## Table of mean nearest-neighbour distance and surface energy: films with (11-20) faces that contain silicon

This table holds the mean nearest-neighbour distance and surface energy of 13 films with (11-20) faces that contain silicon. All values were computed in MACE at the MACE-MPA-0 level.

```
crystal	crystal structure	film	mean nearest-neighbour distance (Å)	surface energy (J/m²)
CdSiN2(11-20)	R3m	9.5 Å	1.84	0.324
Li2ZnSi3(11-20)	P3m1	6.1 Å	2.49	0.684
Si3C(11-20)	R3m	3.4 Å	1.92	0.858
Si2GeSnC2(11-20)	P3m1	7.1 Å	1.99	0.877
CaAl2Si2(11-20)	P-3m1	4.1 Å	2.60	0.921
Si9Pb(11-20)	R3m	5.9 Å	2.37	1.003
PdRuSi4(11-20)	R-3m	4.0 Å	2.41	1.123
NiSi2(11-20)	P-3m1	4.3 Å	2.31	1.141
TiSiGeC(11-20)	P3m1	5.4 Å	1.99	1.326
Co2NiSi6(11-20)	P-3m1	5.7 Å	2.30	1.467
CoIrSi4(11-20)	R-3m	5.8 Å	2.31	1.497
Si5C3(11-20)	P3m1	6.3 Å	1.85	1.582
Fe2Si(11-20)	P-3m1	3.9 Å	2.42	2.095
```

The highest surface energy in the set belongs to Fe2Si(11-20) at 2.095 J/m², the lowest to CdSiN2(11-20) at 0.324 J/m². Sorted by mean nearest-neighbour distance, the crystals show no clear pattern in their surface energies. PdRuSi4(11-20) and Fe2Si(11-20) have nearly the same mean nearest-neighbour distance, 2.41 Å and 2.42 Å, yet their surface energies clearly differ: 1.123 J/m² and 2.095 J/m².